**Crystals that contain oxygen and their calculated elastic constant C11 and formation energy**

This table reports calculated elastic constant C11 and formation energy for 9 crystals that contain oxygen. The calculations used AM05 in SIESTA 5.4.2.

```
crystal	structure	C11 (GPa)	formation energy (eV/atom)
ZrO2	P4_2/nmc	378.4	-3.50
La2O3	P-3m1	217.0	-3.45
BaO	rock salt	135.5	-2.65
Sc2GaInO6	R-3	274.5	-2.55
SiCO4	F-43m	220.0	-1.65
InCuO2	R-3m	167.5	-1.06
Bi2SeO2	I4/mmm	159.2	-0.98
RbIO4	F-43m	12.1	-0.40
Cu3AgO2	R-3m	110.9	-0.26
```

Across the table, formation energy and elastic constant C11 tend to run in opposite directions: crystals with a higher formation energy mostly have a lower elastic constant C11. Sc2GaInO6 and La2O3 depart from this tendency. Sc2GaInO6 has the higher formation energy (-2.55 eV/atom against -3.45 eV/atom), yet its elastic constant C11 (274.5 GPa) is higher than that of La2O3 (217.0 GPa).

ZrO2 has the highest elastic constant C11 in the table (378.4 GPa), and RbIO4 the lowest elastic constant C11 (12.1 GPa). With almost equal formation energy, -3.50 eV/atom for ZrO2 and -3.45 eV/atom for La2O3, the two crystals still differ markedly in elastic constant C11, at 378.4 GPa and 217.0 GPa.